The table below lists the static permittivity and effective electron mass of 9 crystals of space group P-3m1 that contain fluorine, as calculated with PBEsol in VASP 6.6.1.

```
crystal  static relative permittivity  electron mass (mₑ)
Ag2PtF6                         11.79                1.16
Cs2NaF3                         11.41                0.42
Lu2YF9                          10.41                0.53
K2GeF6                           7.53                0.66
Al2InF9                          6.59                0.61
Cs2PtF6                          6.41                3.36
AlIn2F9                          6.18                0.48
AlGa2F9                          5.93                0.47
Al2GaF9                          5.27                0.56
```

When the effective electron mass is compared with the static permittivity, no consistent pattern is found for these crystals.